The table lists 10 crystals that contain magnesium together with their formation energy and elastic constant C11. All values were calculated with PBEsol in the unnamed plane-wave code.

```
crystal      structure  formation energy (eV/atom)  C11 (GPa)
Mg2Zn3SeS4       I-4m2                       −1.01        111
Mg2HfSiO6           R3                       −2.96        348
MgCd3Te2Se2       P3m1                       −0.57         63
MgZn2CdS4         P3m1                       −0.91         98
MgTi4InC2        P-6m2                       −0.64        267
MgGaInSe4          R3m                       −0.65         76
BaMgGa          P4/nmm                       −0.33         56
Li4MgHg2Ge         R3m                       −0.34         81
Mg5ZnSe6        P4/mmm                       −1.11        126
Mg3In2            R-3m                       −0.03         55
```

The formation energy is highest for Mg3In2 (−0.03 eV/atom) and lowest for Mg2HfSiO6 (−2.96 eV/atom). The formation energy and the elastic constant C11 tend to move in opposite directions. A crystal with a higher formation energy usually has a lower elastic constant C11.

The tendency does not hold everywhere. Take MgTi4InC2 and Mg2Zn3SeS4. The formation energy of MgTi4InC2 is −0.64 eV/atom and that of Mg2Zn3SeS4 is −1.01 eV/atom, so MgTi4InC2 has the higher formation energy. Even so, the elastic constant C11 of MgTi4InC2 is higher than that of Mg2Zn3SeS4, 267 GPa compared with 111 GPa. Compare MgTi4InC2 with MgGaInSe4. With a formation energy of −0.64 eV/atom and −0.65 eV/atom, the two are close. With an elastic constant C11 of 267 GPa and 76 GPa, they are not. It is worth remembering that some of these crystals exist only on paper. Calculations of this kind cannot show whether all of them can be made.